### Calculated density and mean nearest-neighbour distance for crystals of space group Fmmm

The following values of density and mean nearest-neighbour distance were obtained by calculation for 15 crystals of space group Fmmm. All calculations used LDA as implemented in SIESTA.

```
crystal   density (g/cm³)  mean nearest-neighbour distance (Å)
MgSnPb                7.6                               3.0527
GaTlTeSe              7.4                               2.7102
WMo2                 13.6                               2.7024
Pd2SeO                8.0                               2.1806
Ga                    6.5                               2.6460
Bi                   10.8                               3.0770
Zr2CN                 7.1                               2.2853
TaW2                 19.1                               2.7135
W3Mo2                16.1                               2.7065
HfTaSi               13.1                               2.6201
Sn                    7.5                               3.2365
Ta2W                 18.4                               2.7288
In3Sn2                7.6                               3.2225
AgSnPb               10.1                               2.9584
W2Mo                 16.7                               2.7101
```

Of all entries, Sn has the largest mean nearest-neighbour distance (3.2365 Å) and Pd2SeO the smallest (2.1806 Å). No clear connection between the mean nearest-neighbour distance and the density is apparent in these data.